**Nickel vacancies and their maximum atomic spin moment, maximum shift of a host atom and outward shift of the neighbours**

Below are 6 nickel vacancies. Their maximum atomic spin moment, maximum shift of a host atom and outward shift of the neighbours were calculated with PBE. The program was VASP.

```
crystal	crystal structure	defect	max. spin moment of an atom (μB)	max. shift of a host atom (Å)	mean outward shift of neighbours (Å)
Fe2Ni3Pt3	P-4m2	Ni vacancy (next to 4 Fe, 4 Ni and 4 Pt), cell of 31 atoms	3.103	0.044	-0.02
K2NiF4	I4/mmm	Ni vacancy, cell of 27 atoms	1.347	0.391	0.28
TiNiO3	R-3	Ni vacancy, cell of 39 atoms	1.396	0.173	0.12
AlNi2SbO6	R3	Ni vacancy (site 1 of 2), cell of 39 atoms	1.485	0.137	0.11
NiCO3	R-3c	Ni vacancy, cell of 29 atoms	1.582	0.270	0.15
MnInNi2	Heusler	Ni vacancy, cell of 31 atoms	3.654	0.133	-0.06
```

No crystal in the table has a maximum atomic spin moment above that of the Ni vacancy in MnInNi2, which is 3.654 μB. No crystal has one below that of the Ni vacancy in K2NiF4, which is 1.347 μB. Compare the maximum atomic spin moment with the outward shift of the neighbours. Where the maximum atomic spin moment is larger, the outward shift of the neighbours tends to be smaller. Compare the Ni vacancy in NiCO3 with the Ni vacancy in TiNiO3. The Ni vacancy in NiCO3 has a maximum atomic spin moment of 1.582 μB, the Ni vacancy in TiNiO3 one of 1.396 μB. Still, the Ni vacancy in NiCO3 has a larger outward shift of the neighbours, with 0.15 Å against 0.12 Å. Averaged over the 3 crystals that contain oxygen, the maximum atomic spin moment is 1.488 μB. Averaged over the others, it is 2.701 μB.